Computed maximum zone-centre phonon frequency without LO shift, elastic constant C13 and Poisson's ratio for crystals that contain titanium

Using PET-MAD-S 1.6 in UPET, we calculated the maximum zone-centre phonon frequency without LO shift, elastic constant C13 and Poisson's ratio of 16 crystals that contain titanium, and the results are collected in the table below.

| crystal | structure | max. phonon at Γ, no LO shift (cm⁻¹) | C13 (GPa) | Poisson's ratio |
|---|---|---|---|---|
| TiZnI6 | R-3 | 195.6 | 16 | 0.278 |
| MgTiCu2Te4 | I-4 | 266.9 | 46 | 0.398 |
| Ti2AlAg | P3m1 | 287.1 | 63 | 0.398 |
| TiZnCu2Se4 | I-42m | 306.3 | 59 | 0.377 |
| Ti2RuMo | P4/mmm | 322.6 | 94 | 0.326 |
| ZrHfTiN3 | P3m1 | 539.7 | 155 | 0.239 |
| HfTiN2 | P4/mmm | 545.3 | 84 | 0.252 |
| Ti2NbCN2 | I4/mmm | 589.3 | 110 | 0.244 |
| TiSnC2 | P-4m2 | 618.0 | 120 | 0.321 |
| HfTiC2 | P4/mmm | 639.9 | 85 | 0.186 |
| Ti2Ta3C5 | I4/mmm | 641.0 | 82 | 0.229 |
| Hf2TiC2N | P3m1 | 667.4 | 125 | 0.203 |
| Ti2VC3 | I4/mmm | 674.1 | 99 | 0.210 |
| TiWC | R3m | 674.2 | 153 | 0.359 |
| Hf2Ti3C5 | R-3m | 713.1 | 108 | 0.188 |
| HfTi4NbC6 | P3m1 | 714.6 | 135 | 0.206 |

The maximum zone-centre phonon frequency without LO shift spans the range from 195.6 cm⁻¹ for TiZnI6 to 714.6 cm⁻¹ for HfTi4NbC6. As a loose trend, the Poisson's ratio is lower in those crystals whose maximum zone-centre phonon frequency without LO shift is higher. The comparison of TiWC with ZrHfTiN3 goes against the trend. With 674.2 cm⁻¹ to 539.7 cm⁻¹, TiWC has the higher maximum zone-centre phonon frequency without LO shift, but with 0.359 to 0.239, its Poisson's ratio is the higher of the two. With a maximum zone-centre phonon frequency without LO shift of 674.1 cm⁻¹, Ti2VC3 nearly matches TiWC at 674.2 cm⁻¹, yet the two part company on Poisson's ratio, with 0.210 and 0.359.